For this table I ran VASP 6.6.1 with PBE+D3 on 7 sheets that contain selenium and took their mean nearest-neighbour distance and layer spacing from the output.

| crystal | form | mean nearest-neighbour distance (Å) | layer spacing (Å) |
|---|---|---|---|
| Bi2Te2Se | 3 layers | 3.0682 | 10.0934 |
| GaInSe2 | turned 180°, Se over In | 2.5766 | 8.2701 |
| As2Se3 | 2 layers | 2.6693 | 9.3418 |
| Bi2Se3 | parallel, Se over Se | 2.9106 | 10.6136 |
| Sb2TeSe2 | 3 layers | 2.9219 | 9.7723 |
| Sb2Se3 | 2 layers | 2.6754 | 6.1665 |
| SnSeS | 3 layers | 2.6481 | 6.1182 |

Of all the crystals here, Bi2Se3 has the largest layer spacing, 10.6136 Å, and SnSeS the smallest layer spacing, 6.1182 Å. I see a general trend: a larger layer spacing usually comes with a larger mean nearest-neighbour distance. I'd point out GaInSe2 and Sb2Se3 as a counterexample. GaInSe2 has a layer spacing of 8.2701 Å and Sb2Se3 one of 6.1665 Å, while their mean nearest-neighbour distances are 2.5766 Å and 2.6754 Å, so the mean nearest-neighbour distance of GaInSe2 is smaller.